## Minimum direct gap and mean nearest-neighbour distance for a set of sheets that contain boron

The values in the table below are the minimum direct gap and mean nearest-neighbour distance of 11 sheets that contain boron, calculated with rev-vdW-DF2 using VASP.

```json
[
  {"crystal": "BSb", "form": "parallel, Sb over B", "minimum direct gap (eV)": 0.414, "mean nearest-neighbour distance (Å)": 2.226},
  {"crystal": "BP", "form": "turned 180°, B over B", "minimum direct gap (eV)": 0.448, "mean nearest-neighbour distance (Å)": 1.853},
  {"crystal": "BAs", "form": "single layer", "minimum direct gap (eV)": 0.778, "mean nearest-neighbour distance (Å)": 1.956},
  {"crystal": "B3P2N", "form": "single layer", "minimum direct gap (eV)": 0.919, "mean nearest-neighbour distance (Å)": 1.596},
  {"crystal": "B2AsN", "form": "2 layers", "minimum direct gap (eV)": 1.421, "mean nearest-neighbour distance (Å)": 1.597},
  {"crystal": "AlBCO", "form": "single layer", "minimum direct gap (eV)": 1.974, "mean nearest-neighbour distance (Å)": 1.711},
  {"crystal": "B2SeC", "form": "2 layers", "minimum direct gap (eV)": 2.642, "mean nearest-neighbour distance (Å)": 1.745},
  {"crystal": "AlB5N6", "form": "2 layers", "minimum direct gap (eV)": 2.667, "mean nearest-neighbour distance (Å)": 1.489},
  {"crystal": "InB2N3", "form": "single layer", "minimum direct gap (eV)": 3.008, "mean nearest-neighbour distance (Å)": 1.567},
  {"crystal": "BN", "form": "turned 180°, N over a hollow", "minimum direct gap (eV)": 4.099, "mean nearest-neighbour distance (Å)": 1.449},
  {"crystal": "B2O3", "form": "4 layers", "minimum direct gap (eV)": 5.180, "mean nearest-neighbour distance (Å)": 1.374}
]
```

The largest mean nearest-neighbour distance belongs to BSb and the smallest mean nearest-neighbour distance belongs to B2O3, with values of 2.226 Å and 1.374 Å. The minimum direct gap tends to move opposite to the mean nearest-neighbour distance, in the sense that crystals whose mean nearest-neighbour distance is larger mostly have a smaller minimum direct gap. B2SeC and B3P2N go against the trend. With a mean nearest-neighbour distance of 1.745 Å, B2SeC lies above B3P2N at 1.596 Å, while its minimum direct gap is larger, at 2.642 eV against 0.919 eV.